Calculated lattice parameter c and volume per atom for crystals of space group Pm that contain arsenic

So what we're looking at is lattice parameter c and volume per atom for 10 crystals of space group Pm that contain arsenic, all calculated with PBEsol in ABINIT 10.8.3.

| crystal | c (Å) | volume per atom (Å³) |
|---|---|---|
| Al3GaSb2As2 | 7.25 | 25.825 |
| Al2Ga2AsP3 | 6.73 | 20.922 |
| Ga2Sb2AsP3 | 8.72 | 25.765 |
| AlGa3Sb2As2 | 8.35 | 25.547 |
| GaInAsP | 7.08 | 23.970 |
| Ga2In2SbAs2P | 8.43 | 26.041 |
| AlGa3As2P2 | 7.87 | 21.441 |
| AlGa3SbAs2P | 8.11 | 23.426 |
| GaIn3SbAs2P | 8.57 | 27.541 |
| Ga2In2AsP3 | 7.00 | 23.267 |

There's a tendency here. Where the lattice parameter c is larger, the volume per atom is usually larger as well. Against the trend, Ga2Sb2AsP3 has a larger lattice parameter c than Ga2In2SbAs2P, 8.72 Å against 8.43 Å, and a volume per atom that is smaller, 25.765 Å³ against 26.041 Å³. The lattice parameter c spans from 6.73 Å for Al2Ga2AsP3 up to 8.72 Å for Ga2Sb2AsP3. The 6 crystals that contain antimony have a mean lattice parameter c of 8.24 Å, and the rest have one of 7.17 Å.